A table of work function, mean nearest-neighbour distance and surface energy for films that contain platinum

This table brings together 13 films that contain platinum and their work function, mean nearest-neighbour distance and surface energy. The numbers come from PBE calculations run in Quantum ESPRESSO.

```json
[
  {"crystal": "PdPt(110)", "crystal structure": "I4_1/amd", "film": "5.6 Å", "work function (eV)": 5.220, "mean nearest-neighbour distance (Å)": 2.6892, "surface energy (J/m²)": 1.82},
  {"crystal": "PtRu2(010)", "crystal structure": "Immm", "film": "5.7 Å", "work function (eV)": 4.903, "mean nearest-neighbour distance (Å)": 2.6430, "surface energy (J/m²)": 2.78},
  {"crystal": "Cu3Pt(110)", "crystal structure": "Pmmm", "film": "8.7 Å", "work function (eV)": 5.010, "mean nearest-neighbour distance (Å)": 2.5830, "surface energy (J/m²)": 1.35},
  {"crystal": "ZrPtSi(010)", "crystal structure": "Pnma", "film": "5.9 Å", "work function (eV)": 4.399, "mean nearest-neighbour distance (Å)": 2.5479, "surface energy (J/m²)": 2.22},
  {"crystal": "NbAl3Pt2(110)", "crystal structure": "Pmc2_1", "film": "3.7 Å", "work function (eV)": 4.114, "mean nearest-neighbour distance (Å)": 2.5451, "surface energy (J/m²)": 1.61},
  {"crystal": "VNiPt(010)", "crystal structure": "Imm2", "film": "5.5 Å", "work function (eV)": 4.496, "mean nearest-neighbour distance (Å)": 2.5181, "surface energy (J/m²)": 2.76},
  {"crystal": "Pt3Ge2(100)", "crystal structure": "Cmcm", "film": "7.1 Å", "work function (eV)": 4.821, "mean nearest-neighbour distance (Å)": 2.5090, "surface energy (J/m²)": 1.00},
  {"crystal": "Al3CuPt(11-20)", "crystal structure": "P3m1", "film": "6.4 Å", "work function (eV)": 4.610, "mean nearest-neighbour distance (Å)": 2.5019, "surface energy (J/m²)": 1.20},
  {"crystal": "PdPtSi(110)", "crystal structure": "half-Heusler", "film": "10.1 Å", "work function (eV)": 5.035, "mean nearest-neighbour distance (Å)": 2.4460, "surface energy (J/m²)": 1.23},
  {"crystal": "PdPtSiGe(100)", "crystal structure": "Pmn2_1", "film": "3.6 Å", "work function (eV)": 4.776, "mean nearest-neighbour distance (Å)": 2.4414, "surface energy (J/m²)": 0.90},
  {"crystal": "PtSi4(101)", "crystal structure": "P4/nbm", "film": "7.3 Å", "work function (eV)": 4.591, "mean nearest-neighbour distance (Å)": 2.4168, "surface energy (J/m²)": 0.76},
  {"crystal": "NiPtGe2(110)", "crystal structure": "Pmc2_1", "film": "12.4 Å", "work function (eV)": 4.654, "mean nearest-neighbour distance (Å)": 2.4100, "surface energy (J/m²)": 1.00},
  {"crystal": "PtSi(010)", "crystal structure": "Pnma", "film": "9.1 Å", "work function (eV)": 4.965, "mean nearest-neighbour distance (Å)": 2.3940, "surface energy (J/m²)": 1.41}
]
```

On the whole, crystals with a larger mean nearest-neighbour distance also have a higher surface energy, though not every pair follows this. Pt3Ge2(100) goes against this: its mean nearest-neighbour distance is larger than that of PtSi(010) (2.5090 Å against 2.3940 Å), yet its surface energy is lower (1.00 J/m² against 1.41 J/m²).